# Films with (11-20) faces that contain oxygen: ionisation energy, surface energy and band gap

The table below lists ionisation energy, surface energy and band gap for 8 films with (11-20) faces that contain oxygen. These are calculated values, obtained with PBEsol using CP2K.

| crystal | crystal structure | film | ionisation energy (eV) | surface energy (J/m²) | band gap (eV) |
|---|---|---|---|---|---|
| LiTaO3(11-20) | R3c | 7.7 Å | 7.1 | 1.504 | 3.18 |
| LaYO3(11-20) | P3m1 | 3.8 Å | 4.4 | 1.060 | 2.95 |
| MgGeO3(11-20) | R-3 | 9.9 Å | 7.2 | 1.556 | 2.50 |
| Li2TaSbO6(11-20) | R-3 | 7.8 Å | 7.1 | 1.493 | 2.08 |
| MgAlInO4(11-20) | R3m | 8.2 Å | 5.7 | 1.327 | 1.82 |
| YCuSO(11-20) | R3m | 7.6 Å | 4.1 | 1.010 | 1.65 |
| GaInCu2O4(11-20) | P-3m1 | 6.3 Å | 4.9 | 0.812 | 0.37 |
| Ag6TeO6(11-20) | R-3 | 10.3 Å | 5.2 | 0.718 | 0.21 |

In most cases, a crystal whose surface energy is higher also has an ionisation energy that is higher. The trend does not hold everywhere. LaYO3(11-20) has a higher surface energy than Ag6TeO6(11-20) (1.060 J/m² vs. 0.718 J/m²), and still its ionisation energy (4.4 eV) is lower than that of Ag6TeO6(11-20) (5.2 eV). The highest ionisation energy in the table belongs to MgGeO3(11-20) (7.2 eV), and the lowest to YCuSO(11-20) (4.1 eV).